## Computed densities of states near the Fermi level of crystals that contain silicon

For 19 crystals that contain silicon, the following table gives the densities of states near the Fermi level. These values come from calculations with LDA, carried out in SIESTA 5.4.2. Before these calculations, the crystal structures had been relaxed with a different method, namely PBEsol. Mean atomic mass is included for comparison, but it comes from the formula and not from the calculations.

```
crystal      structure  mean atomic mass (u)  DOS within 0.2 eV of the Fermi level (states/eV per atom)
Co2Pd2RuSi5       P4mm                  57.2                                                      0.524
TiSiN2          P4/nmm                  26.0                                                      0.376
Ni2Pd2SiGe3         Pm                  72.0                                                      0.305
WMoSi2C4          P3m1                  48.0                                                      0.387
Cr3Si            Pm-3n                  46.0                                                      0.678
Ti3Ir3Si2Ge        P-6                  94.3                                                      0.725
WMoSi4            C2/m                  65.4                                                      0.085
Pd2SiGe           P2_1                  78.4                                                      0.289
NiPdSi            P3m1                  64.4                                                      0.500
PdPtSi              Pm                 109.9                                                      0.197
ZrSi3C4            R3m                  27.9                                                      0.245
TiMoSiC         P6_3mc                  46.0                                                      0.385
TaNi6SiGe          P-6                  70.4                                                      0.462
TaNbSiGe          Pmm2                  93.6                                                      0.384
Co3PtSi4            R3                  60.5                                                      0.428
ZrMnSi2         Pmn2_1                  50.6                                                      0.452
VWSi4           P4/mmm                  57.9                                                      0.307
CaPd2Si2        I4/mmm                  61.8                                                      0.510
ZrTiSi2         Pmn2_1                  48.8                                                      0.293
```

In this table, the mean atomic mass and the density of states near the Fermi level show no clear relation to each other. The density of states near the Fermi level ranges from 0.085 states/eV per atom for WMoSi4 up to 0.725 states/eV per atom for Ti3Ir3Si2Ge, so these two crystals mark the lowest and the highest density of states near the Fermi level in the table.

Whether all of these crystals can be made is not something calculations of this kind can show, and a number of them exist only on paper.